Below are calculated values of the densities of states near the Fermi level for 10 crystals that contain silver. The method is r2SCAN, and the program is GPAW. The mean atomic mass is not a result of the calculations. It follows from the formula.

```
crystal      structure  DOS within 0.2 eV of the Fermi level (states/eV per atom)  mean atomic mass (u)
MgCd4Ag5        P4/mmm                                                      0.242                 101.3
Ta5Ag3            C2/m                                                      0.806                 153.5
AgSnN           P6_3mc                                                      0.029                  80.2
Al5Cu4Ag          C2/m                                                      0.196                  49.7
NaAg3H4           Pmmm                                                      0.050                  43.8
Zr2Ag           I4/mmm                                                      0.541                  96.8
CsKAgAuCl6       F-43m                                                      0.227                  69.0
LiAg3Pd2H4        Amm2                                                      0.110                  54.7
InAg                Pm                                                      0.289                 111.3
NbAg3       Cu3Au type                                                      2.019                 104.1
```

The density of states near the Fermi level is highest for NbAg3, with 2.019 states/eV per atom. It is lowest for AgSnN, with 0.029 states/eV per atom. Crystals with a higher mean atomic mass mostly have a higher density of states near the Fermi level as well. There are exceptions. AgSnN and Al5Cu4Ag go against this tendency. The mean atomic mass of AgSnN is higher, 80.2 u against 49.7 u. Yet its density of states near the Fermi level is lower, 0.029 states/eV per atom against 0.196 states/eV per atom.